The table lists 12 films that contain lead with their ionisation energy and electron affinity, calculated with LAK in VASP 6.6.1. Before these calculations, the crystal structures had been relaxed with PBEsol.

```
crystal            crystal structure                    film  ionisation energy (eV)  electron affinity (eV)
PbF2(010)                       Pnma                   7.7 Å                   6.896                   2.004
CdPbTeSe(11-20)                 P3m1                   4.6 Å                   5.275                   3.056
PbSe(110)                          –  9 Å, Pb at the surface                   4.906                   3.395
MgPbO2(100)                   P4/nmm                   4.0 Å                   4.860                   2.834
Pb5TeSe2S2(11-20)               R-3m                   8.6 Å                   4.789                   3.330
SnPb4Se5(010)                   R-3m                   4.3 Å                   4.681                   3.110
Pb3Te2Se(110)                 I4/mmm                  12.7 Å                   4.583                   3.220
PbSnS2(10-10)                   R-3m                   8.3 Å                   4.582                   3.828
PbS(001)                   rock salt                  11.8 Å                   4.558                   2.669
Pb3SeS2(110)                  I4/mmm                  11.9 Å                   4.464                   2.801
PbTe(001)                  rock salt                   6.4 Å                   4.460                   2.817
Pb2TeSe(11-20)                  R-3m                   6.7 Å                   4.410                   4.392
```

PbF2(010) has the highest ionisation energy in the table, 6.896 eV, and Pb2TeSe(11-20) the lowest, 4.410 eV. The electron affinity does not follow the ionisation energy in any clear way here. The ionisation energy hardly separates PbTe(001) from Pb2TeSe(11-20) (4.460 eV and 4.410 eV), while the electron affinity does: 2.817 eV for PbTe(001), 4.392 eV for Pb2TeSe(11-20).